Calculated lattice parameter c, band gap and formation energy of crystals of space group P-31m that contain tellurium

The lattice parameter c, band gap and formation energy were calculated for 6 crystals of space group P-31m that contain tellurium. The method is r2SCAN+rVV10. The program is VASP. The calculations do not give the mean atomic mass. The formula does.

| crystal | c (Å) | band gap (eV) | formation energy (eV/atom) | mean atomic mass (u) |
|---|---|---|---|---|
| AlGeTe3 | 7.1762 | 1.349 | −0.292 | 96.48 |
| GaGeTe3 | 7.1416 | 0.258 | −0.153 | 105.03 |
| InSiTe3 | 7.2262 | 0.639 | −0.293 | 105.14 |
| InGeTe3 | 7.2244 | 0.722 | −0.263 | 114.05 |
| AlPbTe3 | 6.6387 | 0.000 | −0.186 | 123.40 |
| TlGeTe3 | 7.0266 | 0.000 | −0.079 | 131.96 |

The formation energy and the lattice parameter c tend to move in opposite directions. A higher formation energy mostly goes with a smaller lattice parameter c. One exception is GaGeTe3. It has a higher formation energy than AlPbTe3 (−0.153 eV/atom against −0.186 eV/atom), but a larger lattice parameter c (7.1416 Å against 6.6387 Å).

Consider AlGeTe3 7.1762 Å, GaGeTe3 7.1416 Å, InGeTe3 7.2244 Å, TlGeTe3 7.0266 Å. One element goes down a group from each crystal to the next. The lattice parameter c does not change in one direction. The lattice parameter c ranges from 6.6387 Å for AlPbTe3 to 7.2262 Å for InSiTe3.